Elastic constant C13 and Young's modulus of crystals of space group P4/mmm

Listed here are 14 crystals of space group P4/mmm together with their elastic constant C13 and Young's modulus. The values were computed with WC in SIESTA 5.4.2.

```
crystal     C13 (GPa)  Young's modulus (GPa)
Al2NiRu        132.56                  280.9
CaFeO2          51.05                  202.4
YScN2           88.85                  331.0
Cs2AuBiBr6      12.41                   25.1
SrCaPCl         11.41                   74.5
BaCa2PbSe        5.94                   46.7
Y2ZnRh          67.31                   88.9
Ba2ZrPbO6       68.94                  207.5
SrCaPBr         10.64                   69.8
CsPbBr2Cl        7.07                   25.3
MgPd            97.26                   97.3
ScInN2         122.60                  297.2
Mg3BN3          50.93                  138.2
Cd2Rh           82.21                  126.6
```

Among these crystals the Young's modulus is highest for YScN2 (331.0 GPa) and lowest for Cs2AuBiBr6 (25.1 GPa). A higher elastic constant C13 mostly goes together with a higher Young's modulus in this table. One departure from this concerns MgPd and CaFeO2. Although the elastic constant C13 of MgPd is higher, at 97.26 GPa against 51.05 GPa, its Young's modulus is lower, at 97.3 GPa against 202.4 GPa. Al2NiRu and YScN2 form a further pair that does not follow the tendency. For Al2NiRu the elastic constant C13 is 132.56 GPa and for YScN2 it is 88.85 GPa, so the elastic constant C13 of Al2NiRu is higher. The Young's modulus of Al2NiRu, 280.9 GPa, is still lower than that of YScN2, 331.0 GPa. The 3 crystals that contain nitrogen have a mean Young's modulus of 255.5 GPa. The others have a mean of 113.2 GPa.